# Table of density and volume per atom for crystals that contain silicon

Here are density and volume per atom for 7 crystals that contain silicon. The calculations used PBEsol and were carried out in VASP 6.6.1. The mean atomic mass follows directly from the formula of each crystal.

```
crystal             mean atomic mass (u)  density (g/cm³)  volume per atom (Å³)
Pt6Si2Pb (P-6)                    159.32             16.8                15.710
Si2GeN4 (Cc)                       26.40              4.3                10.150
TiRuSi (Pnma)                      59.01              6.9                14.166
ZrSi3O8 (R3m)                      25.29              2.1                19.955
HfW3Si6Ge2 (Cm)                    86.98             10.1                14.299
SrZrSi2 (Amm2)                     58.75              4.4                21.950
Y4Al2Si4SnPb (P-1)                 70.65              5.6                20.941
```

The mean atomic masses mostly follow the densities. A crystal with a higher density usually has a higher mean atomic mass. TiRuSi and Y4Al2Si4SnPb are one exception to this. The density of TiRuSi is higher (6.9 g/cm³ against 5.6 g/cm³). Its mean atomic mass is lower (59.01 u against 70.65 u). The larger volume per atom of Y4Al2Si4SnPb accounts for its lower density. That volume is 20.941 Å³. The value for TiRuSi is 14.166 Å³. This more than offsets the heavier atoms of Y4Al2Si4SnPb. The density ranges from 2.1 g/cm³ for ZrSi3O8 to 16.8 g/cm³ for Pt6Si2Pb.